Point defects in crystals that contain zirconium compared by density of states near the Fermi level and substitution energy

This table summarises the density of states near the Fermi level and substitution energy of 11 point defects in crystals that contain zirconium. The values are not measured but were calculated with r2SCAN in VASP.

| crystal | crystal structure | defect | DOS within 0.4 eV of the Fermi level (states/eV per atom) | substitution energy (eV) |
|---|---|---|---|---|
| Zr5Ga3O | P6_3/mcm | Pb-doped, cell of 36 atoms | 0.561 | 2.410 |
| ZrTa4C5 | R-3m | Cl-doped, cell of 40 atoms | 0.282 | 2.383 |
| Zr2N | P4_2/mnm | C-doped, cell of 24 atoms | 0.481 | 1.974 |
| Zr3TiSi4 | Pm | In-doped, cell of 32 atoms | 0.342 | 1.814 |
| Zr5Al2C3 | R-3m | B-doped, cell of 30 atoms | 0.333 | 1.370 |
| ZrHfH4 | Imma | Nb-doped, cell of 24 atoms | 0.267 | 1.354 |
| ZrAu2 | I4/mmm | Cu-doped, cell of 27 atoms | 0.498 | 0.840 |
| ZrAl3 | Cu3Au type | Lu-doped, cell of 32 atoms | 0.387 | 0.232 |
| ZrB2 | P6/mmm | Sc-doped, cell of 54 atoms | 0.075 | 0.143 |
| ZrOs2 | P6_3/mmc | Hf-doped, cell of 36 atoms | 0.851 | -0.014 |
| ZrTi3Si8 | Amm2 | Ga-doped, cell of 36 atoms | 0.252 | -0.077 |

Within this set, the highest density of states near the Fermi level belongs to Hf-doped ZrOs2 (0.851 states/eV per atom), while the lowest density of states near the Fermi level is found for Sc-doped ZrB2 (0.075 states/eV per atom). No clear relation between the density of states near the Fermi level and the substitution energy is evident in this table. These defects are neutral. In each case the energy is for atoms exchanged with the pure elements.